### Survey of crystals of space group P3m1 that contain sulfur: band gaps

For 14 crystals of space group P3m1 that contain sulfur, the band gaps were calculated with HSE06, using VASP. The table collects the results. The structures used here come from an earlier relaxation with PBEsol. No calculation enters the mean atomic mass, which is fixed by the formula of each crystal.

```
crystal     mean atomic mass (u)  band gap (eV)
Cd3PbSeS3                   89.9           2.01
Cd3Hg3Se5S                 113.8           0.60
Cd8Te4SeS3                  99.1           0.96
ZnCd5Se3S3                  80.0           1.68
Hg5PbS6                    116.9           0.80
ScCuS2                      43.2           1.84
Zn6TeSe4S                   72.3           1.41
ZnHgTeS                    106.4           0.63
ZnCdSeS                     72.2           1.73
BePb2SeS2                   94.4           0.25
CdSnPbS3                    89.1           0.84
Mg5PbS6                     43.4           2.19
LuCuS2                      75.7           2.33
Zn3Pb3Se5S                 103.7           0.72
```

Crystals with a higher mean atomic mass mostly have a smaller band gap. The tendency does not hold for Cd3PbSeS3 and Zn6TeSe4S. The mean atomic mass of Cd3PbSeS3 is higher (89.9 u against 72.3 u), but its band gap is larger (2.01 eV against 1.41 eV).

Not all of these crystals are necessarily accessible. Calculations like these cannot decide that, and some structures exist only on paper.